## Density, mean nearest-neighbour distance, band gap and formation energy of crystals that contain barium

Here 8 crystals that contain barium appear with their density, mean nearest-neighbour distance, band gap and formation energy, each computed with r2SCAN using VASP.

| crystal | structure | density (g/cm³) | mean nearest-neighbour distance (Å) | band gap (eV) | formation energy (eV/atom) |
|---|---|---|---|---|---|
| BaSrPb6 | Fm-3m | 9.43 | 3.576 | 0.000 | -0.456 |
| Ba2GePbO6 | P4/mmm | 7.77 | 2.152 | 0.000 | -2.145 |
| Ba2CuAuAs2 | P-6m2 | 7.16 | 2.868 | 0.000 | -0.991 |
| Ba3Ti2TaO9 | P4/mmm | 6.99 | 2.156 | 0.000 | -3.397 |
| BaSbO3 | R-3 | 6.70 | 2.202 | 0.931 | -2.272 |
| Ba2ZrO4 | I4/mmm | 6.02 | 2.256 | 3.602 | -3.434 |
| BaSiF6 | R-3m | 4.46 | 1.834 | 8.778 | -3.842 |
| Ba3Al3Si2Ge | R32 | 4.10 | 2.854 | 0.000 | -0.504 |

Crystals with a higher formation energy mostly have a larger mean nearest-neighbour distance as well. Compare Ba2GePbO6 with Ba2ZrO4: Ba2GePbO6 has the higher formation energy (-2.145 eV/atom versus -3.434 eV/atom) but the smaller mean nearest-neighbour distance (2.152 Å versus 2.256 Å). Of all entries, BaSrPb6 reaches the largest mean nearest-neighbour distance (3.576 Å), while BaSiF6 stays at the smallest (1.834 Å).